Band gaps of crystals of space group P1

Calculations with PBEsol in SIESTA 5.4.2 yielded the band gaps of 13 crystals of space group P1, which are listed below. The crystal structures had previously been relaxed with PBE. The mean atomic mass was obtained from the formula and not from the calculations.

| crystal | band gap (eV) | mean atomic mass (u) |
|---|---|---|
| Zn4SiGe3N8 | 1.9 | 38.7 |
| SiGe3Sn4N8 | 1.1 | 52.1 |
| Ti2TaVO8 | 0.0 | 38.0 |
| AlIn5WO12 | 1.9 | 51.4 |
| Fe4Ni3PdPt4 | 0.0 | 107.2 |
| Zr2N2O | 1.8 | 45.3 |
| Fe2NiPdPt2 | 0.0 | 111.2 |
| Mg4SiGe3N8 | 2.5 | 28.5 |
| Al5InAs3P3 | 1.4 | 47.3 |
| Al3In5O12 | 1.6 | 42.4 |
| Al5InWO12 | 2.8 | 32.9 |
| SiPb11 | 0.0 | 192.3 |
| Al4Ga4Si3GeO20 | 3.4 | 27.0 |

The band gap tends to be smaller where the mean atomic mass is higher, although the trend is not strict. One departure from the trend involves AlIn5WO12 and Ti2TaVO8: AlIn5WO12 has the higher mean atomic mass of the two (51.4 u versus 38.0 u) but the larger band gap (1.9 eV versus 0.0 eV). A similar mean atomic mass does not imply a similar band gap, as Zn4SiGe3N8 (38.7 u, 1.9 eV) and Ti2TaVO8 (38.0 u, 0.0 eV) show.